# Calculated Poisson's ratio, maximum zone-centre phonon frequency without LO shift and shear modulus of crystals of space group P4/mmm

Below are the Poisson's ratio, maximum zone-centre phonon frequency without LO shift and shear modulus of 11 crystals of space group P4/mmm. All values come from calculations with MACE-MPA-0 in MACE. Some of these crystals exist only on paper, and calculations like these do not show which of them can be made.

| crystal | Poisson's ratio | max. phonon at Γ, no LO shift (cm⁻¹) | shear modulus (GPa) |
|---|---|---|---|
| Sc2PBr3 | 0.247 | 210.4 | 31.8 |
| Nb3W | 0.433 | 225.7 | 28.7 |
| Fe5CoNiPt | 0.344 | 230.9 | 59.4 |
| Mg2AgAu | 0.328 | 233.9 | 25.4 |
| TaVW2 | 0.356 | 237.2 | 90.0 |
| AlCo2W | 0.294 | 319.4 | 124.1 |
| Li5ZrAs2N | 0.238 | 521.2 | 40.8 |
| Ba3ZrNb2O9 | 0.289 | 603.0 | 75.6 |
| La2AlGaO6 | 0.267 | 649.5 | 108.5 |
| TaAlPb2O6 | 0.262 | 675.5 | 96.1 |
| Rb2TaNbO6 | 0.227 | 766.3 | 112.8 |

As a tendency, a higher shear modulus goes with a higher maximum zone-centre phonon frequency without LO shift. A few crystals may depart from it. Not every pair follows the tendency. AlCo2W has the higher shear modulus (124.1 GPa, compared with 96.1 GPa for TaAlPb2O6), yet its maximum zone-centre phonon frequency without LO shift is lower (319.4 cm⁻¹, compared with 675.5 cm⁻¹). If we take only the 4 crystals that contain oxygen, the mean maximum zone-centre phonon frequency without LO shift is 673.6 cm⁻¹. The crystals outside this group give a mean of 282.7 cm⁻¹.